This table gives calculated values of band gaps for 10 crystals that contain mercury. The calculations were done with rSCAN in GPAW 26.7.0. Before these calculations, the crystal structures were relaxed with a different method, PBEsol. The mean atomic mass is included for comparison. It follows from the formula rather than from the calculations.

```
crystal	structure	band gap (eV)	mean atomic mass (u)
Ga2HgS4	Ama2	1.1	66.90
ZnCd2HgS4	Amm2	1.2	77.38
HgAl2Se4	I-4	2.0	81.49
Cd2HgSeS2	Imm2	0.7	94.75
ZnHg2SeS2	I-4m2	0.3	101.61
HgCdSe2	P3m1	0.2	117.74
ZnHgTeSe	P3m1	0.3	118.14
LaGaHg	P-6m2	0.0	136.41
HgSe	wurtzite	0.0	139.78
CdHg	WC type	0.0	156.50
```

As a rule, crystals with a higher mean atomic mass have a smaller band gap, though there are exceptions. Compare HgAl2Se4 with Ga2HgS4. Although HgAl2Se4 has the higher mean atomic mass of the two (81.49 u and 66.90 u), its band gap of 2.0 eV is larger than the 1.1 eV of Ga2HgS4.